**Log entry: band gap and effective hole mass of crystals that contain indium**

Below are the band gap and effective hole mass for 12 crystals that contain indium. I computed every value with mBJ in VASP. Geometries: relaxed earlier with r2SCAN, then kept fixed for these calculations.

```
crystal             band gap (eV)  hole mass (mₑ)
AlIn2N3 (Immm)                1.9            0.62
In4AsP3 (I-42m)               1.3            0.21
InPO4 (Cmmm)                  3.0            1.89
Sc3AlIn3N7 (Cm)               2.2            0.84
InTl3S4 (I422)                0.6            0.65
GaInS2 (I222)                 0.6            0.60
ScAlGa2In4O12 (P1)            3.5            2.04
Sc2AlInN4 (Cmmm)              1.9            0.44
Sr2TaInO6 (Fm-3m)             5.6            1.52
In6WO12 (R-3)                 4.0            2.55
In2TeSe (Fmmm)                0.3            0.36
Sc3AlIn2N6 (C2/m)             2.2            0.75
```

Of all rows, Sr2TaInO6 shows the largest band gap, at 5.6 eV. The smallest band gap belongs to In2TeSe, at 0.3 eV. Crystals with a larger band gap mostly have a larger effective hole mass as well, though not in every case.

Sc2AlInN4 and InTl3S4 do not fit the trend: band gap 1.9 eV against 0.6 eV, yet effective hole mass 0.44 mₑ against 0.65 mₑ, so the effective hole mass of Sc2AlInN4 is smaller. Sr2TaInO6 and ScAlGa2In4O12 likewise do not fit. I get a larger band gap for Sr2TaInO6 (5.6 eV) than for ScAlGa2In4O12 (3.5 eV), and still the effective hole mass of Sr2TaInO6 (1.52 mₑ) is smaller than that of ScAlGa2In4O12 (2.04 mₑ). Averaged over the 4 crystals that contain oxygen, the band gap is 4.0 eV. For the rest it is 1.4 eV.